Using PBEsol+D3 in SIESTA, we computed the density and formation energy of 19 crystals that contain sulfur. The table summarizes what came out.

```
crystal            density (g/cm³)  formation energy (eV/atom)
Al2CS (P3m1)                  2.66                      −0.538
Al2SeS (R3m)                  3.01                      −0.820
CsKS3 (Cmc2_1)                3.19                      −1.193
Ga2SeS (P6_3mc)               4.62                      −0.672
Zn5Se2S3 (R3m)                4.75                      −0.692
Ga4Se3S (R3m)                 4.84                      −0.625
CdCu2SnS4 (I-42m)             4.92                      −0.499
Ga4Te2SeS (P3m1)              5.10                      −0.444
Sb4SeS5 (Cm)                  5.12                      −0.379
Cd5Se2S3 (R3m)                5.27                      −0.629
In4Se3S (R3m)                 5.39                      −0.549
In4Se3S (P3m1)                5.50                      −0.546
Sb4Se3S3 (C2/m)               5.51                      −0.332
Cd5HgSeS5 (P31m)              5.58                      −0.623
Sb4TeSe3S2 (Cm)               5.87                      −0.300
Sb4Se5S (Cm)                  5.94                      −0.301
In4Se3S (P2_1)                6.14                      −0.582
CdAu2SnS4 (I-42m)             6.75                      −0.249
AgAuS (Cmcm)                 10.18                       0.040
```

The table shows a positive tendency between formation energy and density. A higher formation energy mostly comes with a higher density. Al2CS and Cd5Se2S3 go against this tendency. The formation energy of Al2CS (−0.538 eV/atom) is higher than that of Cd5Se2S3 (−0.629 eV/atom), yet its density (2.66 g/cm³) is lower than the density of Cd5Se2S3 (5.27 g/cm³). The density spans a range from 2.66 g/cm³ for Al2CS up to 10.18 g/cm³ for AgAuS.